Computed mean nearest-neighbour distance and surface energy for films that contain niobium

Calculated values of mean nearest-neighbour distance and surface energy are given below for 15 films that contain niobium. All calculations were performed with MACE-MPA-0 in MACE 0.3.16.

```
crystal          crystal structure    film  mean nearest-neighbour distance (Å)  surface energy (J/m²)
NbCr2WN2(100)               P4/nmm   4.5 Å                               2.0186                    2.6
HfNbCN(11-20)                  R3m   6.3 Å                               2.1030                    2.5
TiNb2CN2(110)                 I4mm   4.4 Å                               2.1181                    1.7
TaNb2CN2(110)                 I4mm   8.8 Å                               2.1290                    1.3
TaNbN2(100)                   Imm2   8.9 Å                               2.1391                    2.6
TaNbAsP(010)                    Pc   4.8 Å                               2.5144                    1.5
TiNbSi2Ge2(100)                 C2   4.3 Å                               2.5890                    1.4
Nb2As3P(100)                  C2/m   9.2 Å                               2.6171                    0.9
TaNbGa6(110)                  Cmme   6.9 Å                               2.6241                    1.2
NbAs2(100)                    C2/m  16.2 Å                               2.6243                    1.4
TiNbRu2(110)                P4/mmm   6.6 Å                               2.6635                    2.2
Nb2GaRh(110)                  Pmmm   4.6 Å                               2.6817                    1.7
NbGa3(100)                  I4/mmm   3.8 Å                               2.7113                    1.5
NbW(100)                      Cmmm   9.6 Å                               2.7330                    3.0
Nb8Sn(100)                  I4/mmm   9.8 Å                               2.7973                    2.3
```

The surface energy is highest for NbW(100) and lowest for Nb2As3P(100), with values of 3.0 J/m² and 0.9 J/m² respectively. Within this set, the mean nearest-neighbour distance and the surface energy vary without a clear connection.